**Calculated Debye temperature, shear modulus, mean nearest-neighbour distance and elastic constant C13 for crystals that contain cadmium**

For 8 crystals that contain cadmium, we calculated the Debye temperature, shear modulus, mean nearest-neighbour distance and elastic constant C13 with PET-OMat-S, using UPET. The results are given below.

```
crystal	structure	elastic Debye temperature (K)	shear modulus (GPa)	mean nearest-neighbour distance (Å)	C13 (GPa)
ZnCdTe2	P3m1	180.75	17	2.7295	21
Cd4HgTe4Se	R3m	156.16	14	2.8141	23
MgCd4Te4Se	R3m	162.62	13	2.7991	24
Li2CdSiGe2	R3m	285.05	23	2.5624	24
BeCd2Te3	P3m1	181.10	16	2.6593	27
Mg2Cd3SeS4	R3m	243.79	18	2.5364	35
La2CdCu	P4/mmm	182.68	19	3.2344	36
CdAg2Au	P3m1	172.04	21	2.9267	70
```

A higher Debye temperature is, in most cases, accompanied by a higher shear modulus. BeCd2Te3 departs from this trend. Its Debye temperature is higher than that of CdAg2Au (181.10 K against 172.04 K), yet its shear modulus is lower (16 GPa against 21 GPa). Crystals that contain tellurium, 4 in number, have a mean shear modulus of 15 GPa, whereas the others have one of 20 GPa. The shear modulus spans from 13 GPa for MgCd4Te4Se to 23 GPa for Li2CdSiGe2.